## Calculated shear modulus, c-axis Drude plasma energy and bulk modulus of crystals that contain hafnium

For 8 crystals that contain hafnium, the shear modulus, c-axis Drude plasma energy and bulk modulus were calculated with PBEsol using VASP, and the results are collected below.

| crystal | structure | shear modulus (GPa) | c-axis Drude plasma energy (eV) | bulk modulus (GPa) |
|---|---|---|---|---|
| HfNbSi2 | P4/mmm | 52.7 | 4.73 | 142 |
| HfNbSi2 | R-3m | 57.6 | 3.39 | 144 |
| HfTaN | P4/nmm | 84.9 | 2.66 | 225 |
| Hf2Al3Rh | R-3m | 91.1 | 4.46 | 152 |
| HfPtRuSi2 | I-4m2 | 94.8 | 6.06 | 216 |
| HfWC | P3m1 | 115.6 | 1.66 | 251 |
| Hf2TiN3 | I4/mmm | 173.2 | 4.31 | 285 |
| HfTaNbC3 | I4mm | 216.7 | 6.72 | 307 |

The highest c-axis Drude plasma energy in the table belongs to HfTaNbC3 (6.72 eV), the lowest c-axis Drude plasma energy to HfWC (1.66 eV). Within these crystals, the c-axis Drude plasma energy gives little guide to the shear modulus.